The table below lists the mean nearest-neighbour distance and minimum direct gap of 8 crystals that contain potassium. I calculated all values with PW91 in GPAW.

\begin{tabular}{lrrr}
\hline
crystal & structure & mean nearest-neighbour distance (Å) & minimum direct gap (eV) \\
\hline
K4SnTe4 & P-43m & 3.10 & 0.9 \\
KBiS2 & R-3m & 2.96 & 1.7 \\
K2Te & antifluorite & 3.55 & 2.2 \\
K2Se & antifluorite & 3.34 & 2.3 \\
K2S & antifluorite & 3.22 & 2.6 \\
KAlO2 & Fd-3m & 2.15 & 3.0 \\
KI & CsCl type & 3.75 & 3.6 \\
KScO2 & R-3m & 2.30 & 4.2 \\
\hline
\end{tabular}

Of all the crystals in the table, KScO2 has the largest minimum direct gap, 4.2 eV. The smallest minimum direct gap, 0.9 eV, belongs to K4SnTe4. I looked for a link between the mean nearest-neighbour distance and the minimum direct gap in these crystals and did not find a clear one. Here only one element changes, going down a group, and the minimum direct gap drops at each step: K2S 2.6 eV, K2Se 2.3 eV, K2Te 2.2 eV.